Computed band gap, mean nearest-neighbour distance and effective electron mass of crystals that contain arsenic

We computed band gap, mean nearest-neighbour distance and effective electron mass with PBEsol in VASP for 11 crystals that contain arsenic, and the table gives the results.

\begin{tabular}{lrrrr}
\hline
crystal & structure & band gap (eV) & mean nearest-neighbour distance (Å) & electron mass (mₑ) \\
\hline
Al2Ga3Sb3As2 & Cm & 0.32 & 2.5209 & 0.04 \\
Al2In3As5 & Cm & 0.41 & 2.5265 & 0.03 \\
Ga3In3AsP5 & Cm & 0.41 & 2.4177 & 0.06 \\
Al8SbAs4PN2 & Fmm2 & 0.45 & 2.2731 & 0.12 \\
Al5GaSb3As3 & Pm & 0.51 & 2.5295 & 0.09 \\
Ga5As4P & I-4m2 & 0.67 & 2.4258 & 0.04 \\
Ag5AsS4 & Cmc2\_1 & 0.69 & 2.3978 & 0.22 \\
Ca3AsN & Pnma & 0.80 & 2.5107 & 0.32 \\
B5As4P & R3m & 0.99 & 2.0294 & 0.30 \\
Li4Mg4AsP3 & P-43m & 1.22 & 2.5973 & 0.30 \\
BaSrCd2As4O14 & P1 & 2.52 & 1.8342 & 0.37 \\
\hline
\end{tabular}

The band gap and the effective electron mass move in the same direction for most of these crystals, with a larger band gap generally meaning a larger effective electron mass. Look at Ga5As4P and Al8SbAs4PN2 to see that the rule is not strict: Ga5As4P has a larger band gap (0.67 eV against 0.45 eV), but a smaller effective electron mass (0.04 mₑ against 0.12 mₑ). Taking the 4 crystals that contain aluminium on their own gives a mean band gap of 0.42 eV, against 1.04 eV for the others.

Keep in mind that PBEsol tends to give band gaps smaller than the measured values. Calculations of this kind don't tell us whether all of these crystals can be made. Some of them exist only on paper.